Crystals of space group Pnma that contain silicon: formation energy and lattice parameter a

Below are 6 crystals of space group Pnma that contain silicon, each with its formation energy and lattice parameter a as calculated with r2SCAN in GPAW.

<table>
<tr><th>crystal</th><th>formation energy (eV/atom)</th><th>a (Å)</th></tr>
<tr><td>ZrSi</td><td>-0.9919</td><td>7.00</td></tr>
<tr><td>HfPdSi</td><td>-0.9781</td><td>6.58</td></tr>
<tr><td>TiSi</td><td>-0.7990</td><td>6.51</td></tr>
<tr><td>IrSi</td><td>-0.7184</td><td>5.55</td></tr>
<tr><td>PtSi</td><td>-0.6649</td><td>5.63</td></tr>
<tr><td>NiSi</td><td>-0.4678</td><td>5.13</td></tr>
</table>

Crystals with a larger lattice parameter a mostly have a lower formation energy. PtSi and IrSi go against this. PtSi has the larger lattice parameter a, 5.63 Å to 5.55 Å, while its formation energy of -0.6649 eV/atom is higher than the -0.7184 eV/atom of IrSi. The lattice parameter a ranges from 5.13 Å for NiSi up to 7.00 Å for ZrSi.